**Crystals that contain bismuth: elastic constant C12, elastic constant C11 and minimum optical phonon frequency**

The table lists the elastic constant C12, elastic constant C11 and minimum optical phonon frequency of 11 crystals that contain bismuth, calculated with PBEsol in VASP 6.6.1.

| crystal | structure | C12 (GPa) | C11 (GPa) | min. optical phonon at Γ (cm⁻¹) |
|---|---|---|---|---|
| Ca2ScBiO6 | R-3 | 110.6 | 253.69 | 104 |
| LaPtBi | half-Heusler | 56.5 | 153.82 | 90 |
| NbSiBi | P4/nmm | 92.2 | 225.61 | 85 |
| MgTiNi2Bi2 | R3m | 64.8 | 167.76 | 77 |
| AgBiTe2 | R-3m | 43.0 | 86.65 | 62 |
| Cu3Bi2 | P-3m1 | 78.4 | 81.28 | 60 |
| InBi | P4/nmm | 41.2 | 66.52 | 44 |
| TlBiS2 | R-3m | 26.3 | 87.29 | 43 |
| Na6BiSb | P-6m2 | 15.0 | 41.09 | 39 |
| NaLi5Bi2 | P3m1 | 14.0 | 59.09 | 37 |
| MgTlBi | P4/nmm | 27.6 | 56.38 | 33 |

Where the minimum optical phonon frequency is higher, the elastic constant C12 is usually higher too. LaPtBi goes against this: its minimum optical phonon frequency is higher than that of Cu3Bi2 (90 cm⁻¹ against 60 cm⁻¹), yet its elastic constant C12 is lower (56.5 GPa against 78.4 GPa). Likewise, Na6BiSb has a higher minimum optical phonon frequency than MgTlBi (39 cm⁻¹ against 33 cm⁻¹), yet its elastic constant C12 is lower, at 15.0 GPa against 27.6 GPa. The highest elastic constant C12 belongs to Ca2ScBiO6 at 110.6 GPa, the lowest elastic constant C12 to NaLi5Bi2 at 14.0 GPa.